Here are 11 crystals of space group P2_13. For each one the table gives the elastic constant C12, longitudinal speed of sound, elastic constant C44 and lattice parameter a. These are calculated values, from MACE-MPA-0 runs in MACE.

| crystal | C12 (GPa) | longitudinal speed of sound (km/s) | C44 (GPa) | a (Å) |
|---|---|---|---|---|
| RuSi | 142.6 | 6.547 | 149 | 4.7219 |
| FeSi | 98.2 | 7.398 | 124 | 4.4132 |
| IrSi | 213.6 | 5.639 | 123 | 4.7258 |
| NiSi | 146.9 | 6.544 | 67 | 4.4749 |
| ZrTeO | 121.3 | 4.900 | 61 | 5.9807 |
| HfSO | 94.2 | 5.130 | 59 | 5.6823 |
| ZrSO | 108.3 | 6.519 | 55 | 5.7265 |
| NiSnSe | 63.3 | 4.311 | 37 | 6.0989 |
| PdSi | 104.0 | 4.313 | 28 | 4.8379 |
| PdSnSe | 52.0 | 3.672 | 24 | 6.4023 |
| SnSO | 70.3 | 4.201 | 5 | 5.7649 |

The highest elastic constant C12 belongs to IrSi, with 213.6 GPa. The lowest elastic constant C12 belongs to PdSnSe, with 52.0 GPa. Compare the elastic constant C12 with the elastic constant C44. In most cases the crystal whose elastic constant C12 is higher also has the higher elastic constant C44. Compare ZrTeO and FeSi. ZrTeO has the higher elastic constant C12, 121.3 GPa against 98.2 GPa. But its elastic constant C44, 61 GPa, is lower than the 124 GPa of FeSi. IrSi and RuSi also break the pattern. IrSi has the higher elastic constant C12, at 213.6 GPa against 142.6 GPa. Yet its elastic constant C44 is lower: 123 GPa against 149 GPa. The mean elastic constant C12 is 61.9 GPa for the 3 crystals that contain tin, and 128.6 GPa for the rest.